What follows are the calculated ionisation energy, minimum direct gap and electron affinity of 6 films that contain sulfur. The method was HSE06@PBE, and the program was GPAW 26.7.0. These calculations start from structures relaxed with PBEsol.

```
crystal            crystal structure                    film  ionisation energy (eV)  minimum direct gap (eV)  electron affinity (eV)
BaZrS3(100)                     Pnma                   3.5 Å                     5.4                      1.9                   3.469
SnPbSeS(11-20)                   R3m                   4.2 Å                     5.1                      2.0                   3.198
CdS(11-20)                  wurtzite                   6.2 Å                     6.7                      3.0                   3.763
Zn2Cd2SeS3(11-20)                  –  8 Å, Se at the surface                     6.7                      3.1                   3.603
NaLiS2(010)                     C2/m                   4.6 Å                     5.9                      3.2                   2.920
Li2S(111)               antifluorite                  16.4 Å                     5.3                      4.4                   0.884
```

- As a rule, the electron affinity is larger where the ionisation energy is higher.
- The tendency does not hold for NaLiS2(010) and BaZrS3(100). Of the two, NaLiS2(010) has the higher ionisation energy, at 5.9 eV compared with 5.4 eV. But its electron affinity of 2.920 eV is smaller than the 3.469 eV of BaZrS3(100).
- The electron affinity spans a range from 0.884 eV for Li2S(111) to 3.763 eV for CdS(11-20).